# Net spin moment per atom and formation energy for a set of crystals that contain titanium

Calculations with PBE, carried out in VASP, provide the net spin moment per atom and formation energy of the 10 crystals that contain titanium listed in the table below. It should be kept in mind that the mean atomic mass follows from the formula and is therefore not an outcome of the calculations.

```
crystal              mean atomic mass (u)  net moment per atom (μB)  formation energy (eV/atom)
TiMnO4 (Cmmm)                          28                     0.500                      -2.352
Ti3Co3SiGe2 (P-62m)                    55                     0.078                      -0.670
Sc2TiFe2Ge3 (Cmcm)                     58                     0.001                      -0.560
Ti2BiSbO6 (Cm)                         52                     0.168                      -2.011
TiVO4 (Cm)                             27                     0.167                      -2.715
Ti4MnTl2 (I4/mcm)                      94                     0.000                      -0.019
Ti2V6C5 (R-3m)                         35                     0.000                      -0.554
Ti2Cr2WB5 (R-3m)                       44                     0.016                      -0.293
Ti2Cr2AlN3 (P6_3mc)                    34                     0.478                      -0.928
TiMnSn (P321)                          74                     0.000                      -0.090
```

Averaged over the 3 crystals that contain oxygen, the net spin moment per atom is 0.278 μB. For the others, the mean is 0.082 μB. The formation energy and the net spin moment per atom tend to move in opposite directions: crystals with a higher formation energy mostly show a smaller net spin moment per atom. The tendency does not hold for Ti2Cr2AlN3 and TiVO4. The formation energy is -0.928 eV/atom for Ti2Cr2AlN3 and -2.715 eV/atom for TiVO4, but the net spin moment per atom of Ti2Cr2AlN3, 0.478 μB, is larger than the 0.167 μB of TiVO4.